**Calculated mean nearest-neighbour distance, electron affinity and surface energy for films with (100) faces**

This table gives calculated mean nearest-neighbour distance, electron affinity and surface energy of 19 films with (100) faces. The calculations were done with r2SCAN in VASP 6.6.1.

| crystal | crystal structure | film | mean nearest-neighbour distance (Å) | electron affinity (eV) | surface energy (J/m²) |
|---|---|---|---|---|---|
| Cs2PdI6(100) | I4/mmm | 13.3 Å | 2.98 | 5.4 | 0.129 |
| ZnCdTe2(100) | Pmn2_1 | 4.5 Å | 2.62 | 3.0 | 0.216 |
| CdAg2SiTe4(100) | I-42m | 6.3 Å | 2.61 | 3.6 | 0.224 |
| GaTlSe2(100) | I4/mcm | 4.0 Å | 2.64 | 4.7 | 0.251 |
| CdHg4S5(100) | Imm2 | 8.3 Å | 2.49 | 4.7 | 0.259 |
| Zn2CdSeS2(100) | I-4m2 | 7.9 Å | 2.35 | 3.8 | 0.453 |
| BiPO4(100) | Cmcm | 10.5 Å | 1.67 | 3.9 | 0.507 |
| Al4GaSb5(100) | Imm2 | 4.4 Å | 2.61 | 3.7 | 0.529 |
| AlGa2Sb3(100) | Imm2 | 8.7 Å | 2.65 | 3.9 | 0.589 |
| GaAlAs2(100) | Pmn2_1 | 8.0 Å | 2.43 | 4.0 | 0.781 |
| ZrGeO4(100) | Cmmm | 6.5 Å | 1.89 | 6.0 | 0.840 |
| HfTiO4(100) | I-4m2 | 3.9 Å | 1.89 | 3.4 | 0.841 |
| PdP2(100) | C2/c | 5.9 Å | 2.22 | 4.9 | 0.989 |
| ZrSeO(100) | P4/nmm | 7.3 Å | 2.34 | 3.9 | 1.011 |
| Ga2In3P5(100) | C2 | 13.5 Å | 2.43 | 3.3 | 1.223 |
| HfO2(100) | rutile | 12.0 Å | 2.02 | 3.4 | 1.539 |
| LaScAl2O6(100) | Imm2 | 8.0 Å | 1.94 | 2.8 | 1.760 |
| ZnSiN2(100) | Pna2_1 | 13.1 Å | 1.77 | 3.2 | 2.160 |
| P3N5(100) | Imm2 | 3.9 Å | 1.56 | 5.0 | 2.882 |

Surface energy and electron affinity do not appear to be linked in any clear way here. A mean electron affinity of 3.3 eV holds for the 3 crystals that contain zinc. The rest average 4.2 eV. With surface energies of 0.840 J/m² and 0.841 J/m², ZrGeO4(100) and HfTiO4(100) are close in surface energy. Their electron affinities, 6.0 eV and 3.4 eV, differ clearly. No crystal in the table exceeds the electron affinity of ZrGeO4(100), 6.0 eV, and none falls below that of LaScAl2O6(100), 2.8 eV.